## Crystals of space group P4/mmm that contain silicon: Young's modulus and elastic constant C33

Each row holds one of 11 crystals of space group P4/mmm that contain silicon, together with its Young's modulus and elastic constant C33. The values come from PET-OMat-S calculations run in UPET 0.3.1.

| crystal | Young's modulus (GPa) | C33 (GPa) |
|---|---|---|
| Ni2HgSi | 106.8 | 156 |
| Mn6SiGe | 190.1 | 170 |
| NiRuSi4 | 123.8 | 207 |
| ZrNiSi2 | 144.8 | 211 |
| HfNiSi2 | 142.8 | 222 |
| La2CoSiO6 | 212.1 | 290 |
| NbRu3Si2 | 229.2 | 325 |
| MnSi2 | 209.0 | 350 |
| HfNbSiC | 201.2 | 392 |
| Mn2FeSiC | 232.3 | 424 |
| VW2MoSi8 | 366.9 | 433 |

At the top end of the elastic constant C33 range stands VW2MoSi8 with 433 GPa. The bottom end is Ni2HgSi with 156 GPa. Across the table, a higher elastic constant C33 is mostly found in crystals whose Young's modulus is higher. For Mn6SiGe and HfNiSi2 the tendency is reversed: Young's modulus 190.1 GPa against 142.8 GPa, elastic constant C33 170 GPa against 222 GPa, so Mn6SiGe has the higher Young's modulus but the lower elastic constant C33.